Below we give the maximum shift of a host atom and outward shift of the neighbours for 19 yttrium vacancies, as calculated with r2SCAN in the unnamed code.

```
crystal     crystal structure                                              defect  max. shift of a host atom (Å)  mean outward shift of neighbours (Å)
YN                   P6_3/mmc                         Y vacancy, cell of 47 atoms                           0.31                                 0.267
LaYAl2O6                  R32                         Y vacancy, cell of 39 atoms                           0.21                                 0.214
Y4Te4SeS                 Imm2  Y vacancy (next to 1 S and 2 Se), cell of 29 atoms                           2.29                                 0.208
YCu                 CsCl type                         Y vacancy, cell of 31 atoms                           0.22                                 0.191
Y3ScCu4                 Im-3m                         Y vacancy, cell of 31 atoms                           0.23                                 0.144
Y2BiO2                 I4/mmm                         Y vacancy, cell of 24 atoms                           0.34                                 0.113
YRh                 CsCl type                         Y vacancy, cell of 31 atoms                           0.19                                 0.090
YPtBi            half-Heusler                         Y vacancy, cell of 23 atoms                           0.10                                 0.074
Y3Sc2InP6                P3m1           Y vacancy (site 3 of 3), cell of 47 atoms                           0.08                                 0.050
YNbBe2Si2               P-3m1                         Y vacancy, cell of 23 atoms                           0.05                                 0.006
YRh3C                   Pm-3m                         Y vacancy, cell of 39 atoms                           0.04                                −0.010
YB6                     Pm-3m                         Y vacancy, cell of 27 atoms                           0.01                                −0.011
YAl2              cubic Laves                         Y vacancy, cell of 47 atoms                           0.22                                −0.014
YMg                     P-6m2  Y vacancy (next to 3 Mg and 9 Y), cell of 23 atoms                           1.03                                −0.015
YGa2N3                   P3m1                         Y vacancy, cell of 23 atoms                           1.62                                −0.031
Y2Al4FeGe2             I4/mmm                         Y vacancy, cell of 35 atoms                           0.11                                −0.054
Y4Sn3                   I-43d                         Y vacancy, cell of 27 atoms                           0.34                                −0.055
YIn3               Cu3Au type                         Y vacancy, cell of 31 atoms                           0.11                                −0.105
YGa5Co                 P4/mmm                         Y vacancy, cell of 27 atoms                           0.19                                −0.147
```

The largest maximum shift of a host atom belongs to the Y vacancy in Y4Te4SeS (2.29 Å) and the smallest maximum shift of a host atom to the Y vacancy in YB6 (0.01 Å). No systematic connection between maximum shift of a host atom and outward shift of the neighbours appears in these data.